The table below lists the bulk modulus, Young's modulus and maximum zone-centre phonon frequency without LO shift of 13 crystals that contain zinc, all calculated with Stillinger-Weber in LAMMPS 22 Jul 2025.

```
crystal      structure  bulk modulus (GPa)  Young's modulus (GPa)  max. phonon at Γ, no LO shift (cm⁻¹)
Zn7Te2Se2S3       Imm2               83.93                     90                                   449
Zn3CdTeS3         P3m1               92.84                    101                                   444
ZnHgS2           P-4m2               77.40                     60                                   442
Zn2Cd2SeS3          Pm               69.90                     89                                   434
ZnCdSeS            R3m               67.69                     95                                   425
ZnCdHg2S4           Cm               67.41                     70                                   423
Zn4Te2SeS         P3m1               86.69                     92                                   414
Zn2Hg2Se3S          Pm               65.54                     68                                   405
Zn8TeSe7           R3m               71.41                     80                                   332
Zn4CdTe2Se3        R3m               66.83                     73                                   320
Zn2CdTe3        Cmc2_1               48.63                     53                                   273
Zn3HgTe4        P6_3mc               51.12                     51                                   273
HgZnTe2          P-4m2               47.09                     45                                   260
```

As a rule, crystals with a higher bulk modulus also tend to have a higher maximum zone-centre phonon frequency without LO shift, though the tendency is not strict. One exception is Zn4Te2SeS: its bulk modulus of 86.69 GPa is higher than that of Zn2Cd2SeS3 (69.90 GPa), but its maximum zone-centre phonon frequency without LO shift, 414 cm⁻¹, is lower than the 434 cm⁻¹ of Zn2Cd2SeS3. For the 8 crystals that contain sulfur, the bulk modulus averages 76.42 GPa. The other crystals in the table average 57.02 GPa. Although ZnCdSeS and Zn4CdTe2Se3 share nearly the same bulk modulus (67.69 GPa versus 66.83 GPa), they differ clearly in maximum zone-centre phonon frequency without LO shift, at 425 cm⁻¹ and 320 cm⁻¹. In this set, no crystal exceeds Zn3CdTeS3 in bulk modulus (92.84 GPa), and none falls below HgZnTe2 (47.09 GPa). Whether every crystal listed here can be made is not something these calculations can answer, and some are known only on paper.